Here we have 16 point defects in crystals that contain aluminium. Their distance to the site's neighbours and change in volume per atom were computed with PET-MAD-S 1.6, using UPET.

| crystal | crystal structure | defect | mean distance to neighbours (Å) | change in volume (%) |
|---|---|---|---|---|
| Al2Pt | antifluorite | Si-doped, cell of 24 atoms | 2.52 | -0.536 |
| AlGa5As2P4 | P3m1 | 20% Zn | 2.38 | -0.239 |
| ZrAlNi | P-62m | 11.1% Ga | 2.83 | -0.190 |
| Al3Ga3Sb2P4 | Pmm2 | 8.33% Ge | 2.50 | -0.024 |
| Al2AsP | R3m | 14.3% Ge, −1.2% biaxial strain in the (0001) plane | 2.39 | 0.355 |
| GaAlAs2 | Cm | Se-doped, cell of 32 atoms | 2.56 | 0.553 |
| ZnAl6Pd | Pmmm | 16.7% Au | 2.77 | 0.590 |
| AlIn4P5 | I-4 | As-doped, cell of 30 atoms | 2.61 | 0.659 |
| AlGaO3 | R3c | Ge-doped, cell of 40 atoms | 1.91 | 0.778 |
| AlGaSbP | I2_12_12_1 | Hg-doped, cell of 32 atoms | 2.65 | 0.969 |
| Mg2AlIn | P2/m | Sn-doped, cell of 32 atoms | 3.17 | 1.295 |
| AlGaBi2 | P-4m2 | Sn-doped, cell of 32 atoms | 2.91 | 1.513 |
| InAlN2 | Pmn2_1 | 25% O | 2.09 | 1.815 |
| AlBAsN | Cm | 25% Sn, −1.5% biaxial strain in the (10-10) plane | 2.20 | 1.931 |
| AlInB2P4 | R3m | Zn-doped, cell of 32 atoms | 2.32 | 3.224 |
| Al2Cu | I4/mcm | 25% Nb | 2.67 | 8.137 |

In this table, the change in volume per atom and the distance to the site's neighbours show no clear relation to each other. Looking at the change in volume per atom, Al2Cu with 25% Nb sits at the top with 8.137 %, while Si-doped Al2Pt is at the bottom with -0.536 %.